Calculated substitution energy and change in volume per atom for phosphorus-doped crystals that contain nitrogen

This table lists the substitution energy and change in volume per atom of 16 phosphorus-doped crystals that contain nitrogen. We calculate all values with PBE in Quantum ESPRESSO.

| crystal | crystal structure | defect | substitution energy (eV) | change in volume (%) |
|---|---|---|---|---|
| ZrTiN2 | P4/mmm | P-doped, cell of 32 atoms | 3.837 | 3.728 |
| TaN | NiAs type | P-doped, cell of 36 atoms | 3.698 | 2.873 |
| HfN | rock salt | P-doped, cell of 32 atoms | 3.258 | 3.386 |
| Al2GaN3 | P3m1 | P-doped, cell of 48 atoms | 3.164 | 2.883 |
| ZrTi3N4 | Cmmm | P-doped, cell of 32 atoms | 3.115 | 3.584 |
| ZrHf3Nb2N6 | P3m1 | P-doped, cell of 36 atoms | 2.619 | 2.960 |
| GaAlN2 | R3m | P-doped, cell of 28 atoms | 2.523 | 4.785 |
| Zr2AlN | P6_3/mmc | P-doped, cell of 32 atoms | 2.111 | 2.923 |
| V2CN | P4/mmm | P-doped, cell of 32 atoms | 1.744 | 3.757 |
| Nb2W3C2N3 | P-6m2 | P-doped, cell of 40 atoms | 1.238 | 2.100 |
| Zr3CN2 | C2/m | P-doped, cell of 24 atoms | 1.200 | 3.489 |
| Na5C3N6 | Im-3m | P-doped, cell of 28 atoms | 1.120 | 4.078 |
| Nb2WCN2 | P3m1 | P-doped, cell of 24 atoms | 1.087 | 3.443 |
| MoN | WC type | P-doped, cell of 36 atoms | 0.857 | 2.710 |
| NbMoCN | P6_3mc | P-doped, cell of 32 atoms | 0.652 | 2.556 |
| In4AsN3 | P-43m | P-doped, cell of 32 atoms | -0.843 | 3.026 |

Across these crystals, the substitution energy and the change in volume per atom do not relate in any obvious pattern. For the 6 crystals that contain carbon, the substitution energy averages 1.173 eV, compared with 2.434 eV for the rest. The substitution energy ranges from -0.843 eV for P-doped In4AsN3 to 3.837 eV for P-doped ZrTiN2.

All defects are neutral. Their energies assume that atoms are exchanged with the pure elements.